Here we compare 14 crystals of four elements in terms of their formation energy, density and shear modulus. The values were computed with MACE-MPA-0, using MACE. The mean atomic mass column needs no calculation, since it is fixed by the formula of each crystal.

```
crystal      structure  formation energy (eV/atom)  mean atomic mass (u)  density (g/cm³)  shear modulus (GPa)
Rb3K3Ag2O2        Pmmm                      -0.604                  62.1             3.14                 10.3
AlGa5Sb3N3          Pm                      -0.118                  65.2             4.76                 11.2
GaInAg2S4        I-42m                      -0.468                  66.1             4.63                 18.3
LaYGe2O7            C2                      -2.762                  44.1             4.83                 30.6
TaAl8CuRh2        Cmmm                      -0.314                  55.5             5.19                 52.5
MgZnCdO3          C2/m                      -1.750                  41.7             6.17                 52.5
NiPdSiGe          P2_1                      -0.418                  66.5             7.72                 53.4
Zr2Pt2SiGe3       Pmm2                      -0.628                 102.3             9.77                 53.5
TaNbAl2O8          I-4                      -2.946                  38.0             6.29                 55.7
Mg2TiSiO6           Cm                      -2.868                  22.1             3.61                 56.0
Pd3Pt2RuSi3       Amm2                      -0.635                  99.4            11.45                 56.7
Fe3NiPdPt         Amm2                      -0.105                  88.0            11.02                 74.8
Nb6AlSiC4        P-6m2                      -0.571                  55.0             6.84                106.9
Hf2SiGeO8         Cmm2                      -2.895                  48.8             7.64                118.1
```

Of the crystals in the table, Hf2SiGeO8 has the highest shear modulus, at 118.1 GPa, and Rb3K3Ag2O2 the lowest, at 10.3 GPa. On the whole, the shear modulus is higher in crystals whose density is higher, although not in every case. A counterexample is provided by MgZnCdO3 and Mg2TiSiO6. With a density of 6.17 g/cm³, MgZnCdO3 lies above Mg2TiSiO6 at 3.61 g/cm³, but its shear modulus, at 52.5 GPa, is lower than the 56.0 GPa found for Mg2TiSiO6. Compare NiPdSiGe and Hf2SiGeO8: the density is 7.72 g/cm³ and 7.64 g/cm³, nearly identical, whereas the shear modulus is 53.4 GPa and 118.1 GPa.